I ran PBE+D3 calculations in Quantum ESPRESSO for 18 crystals that contain indium, and the table collects their minimum direct gaps. Before these calculations, the structures had been relaxed with PBE. I took the mean atomic mass straight from the formula, not from the calculations.

```
crystal	structure	mean atomic mass (u)	minimum direct gap (eV)
AlIn5N6	R3	57.09	0.22
Al4In4SbAs7	Pm	75.84	0.27
GaIn5P6	P3m1	69.14	0.35
InP	zinc blende	72.90	0.42
Al2Ga2InAs5	Imm2	68.28	0.43
BaIn2SbP	P6_3mc	103.94	0.44
In2PCl	Pmn2_1	74.02	0.47
GaInP2	P3m1	61.62	0.49
AlIn4AsP4	Cm	68.51	0.55
In2O3	P6/mmm	55.53	0.61
GaInP2	P-4m2	61.62	0.75
AlGaIn2AsP3	Pmm2	61.77	0.81
InGaZnO4	R3m	44.85	1.14
Al3InN4	Pm	31.47	1.99
AlInO3	R3c	37.96	2.29
InPS4	I-4	45.67	2.44
Ga2InBiO6	R3	55.92	2.50
In2Si2O7	C2/m	36.16	2.71
```

- On the whole, minimum direct gap falls as mean atomic mass rises in this table, with some exceptions.
- One exception is In2PCl: its mean atomic mass is higher than that of AlIn5N6 (74.02 u against 57.09 u), yet its minimum direct gap is larger (0.47 eV against 0.22 eV).
- Of the entries, 5 contain oxygen. Their mean minimum direct gap is 1.85 eV, while the other crystals come to 0.74 eV.
- The largest minimum direct gap in the table belongs to In2Si2O7 (2.71 eV), the smallest to AlIn5N6 (0.22 eV).
- InGaZnO4 and InPS4 are close in mean atomic mass, at 44.85 u and 45.67 u, yet their minimum direct gaps are 1.14 eV and 2.44 eV.